# Summary of effective electron mass and minimum direct gap for crystals that contain silicon

For 10 crystals that contain silicon, the effective electron mass and minimum direct gap were calculated with LDA, using CP2K 2026.2, and are summarised in the table. Relaxation of the structures had been carried out beforehand with PBEsol.

```
crystal    structure  electron mass (mₑ)  minimum direct gap (eV)
Ge2SiN4         Imma                0.38                      2.2
Si3SnO8          R3m                0.77                      3.0
Si11Ge          P3m1                0.27                      0.9
Sc2SiGeO7         Cm                2.19                      4.5
In2SiGeO7         Cm                0.29                      2.3
SiC             P3m1                0.41                      3.1
ZnSiN2        Pna2_1                0.39                      3.9
Si3N4           P31c                0.69                      4.7
Si3N2O3       Cmc2_1                0.57                      2.9
Ge2SiN4        I-42d                0.33                      2.7
```

At the ends of the range of the minimum direct gap stand Si3N4 (4.7 eV) and Si11Ge (0.9 eV). The minimum direct gap and the effective electron mass tend to rise together, with a larger minimum direct gap usually accompanied by a larger effective electron mass. An exception is seen for ZnSiN2 and Si3SnO8: ZnSiN2 has the larger minimum direct gap of the two (3.9 eV against 3.0 eV), yet its effective electron mass is smaller (0.39 mₑ against 0.77 mₑ). If the table is divided, the 5 crystals that contain germanium give a mean minimum direct gap of 2.5 eV, and the others give 3.5 eV.